**Computed band gap and volume per atom: crystals that contain gallium**

For 7 crystals that contain gallium, band gap and volume per atom were calculated with WC in SIESTA and are tabulated below. Only the mean atomic mass is not a calculated quantity, as it is set by the formula.

\begin{tabular}{lrrr}
\hline
crystal & mean atomic mass (u) & band gap (eV) & volume per atom (Å³) \\
\hline
GaIn2SbN2 (P3m1) & 74.86 & 0.0 & 18.9 \\
GaIn3P4 (P-43m) & 67.26 & 0.8 & 24.5 \\
ScAlGaInN4 (P2/m) & 39.06 & 0.7 & 10.5 \\
ZnGaPS (R3m) & 49.53 & 1.8 & 19.9 \\
GaGeBiTe4 (I-4m2) & 123.10 & 0.0 & 30.1 \\
GaAlP2 (Pmc2\_1) & 39.66 & 1.3 & 20.7 \\
GaInAsN (P3m1) & 68.37 & 0.0 & 19.3 \\
\hline
\end{tabular}

The 3 crystals that contain phosphorus have a mean band gap of 1.3 eV, the others one of 0.2 eV. Broadly, a crystal with a larger band gap has a lower mean atomic mass. One case against the tendency is ZnGaPS versus ScAlGaInN4: band gap 1.8 eV against 0.7 eV, but mean atomic mass 49.53 u against 39.06 u, so the mean atomic mass of ZnGaPS is higher. As is usual for WC, the band gaps here are likely smaller than measured values. These calculations say nothing about whether all of the crystals can be made. Some are known only on paper.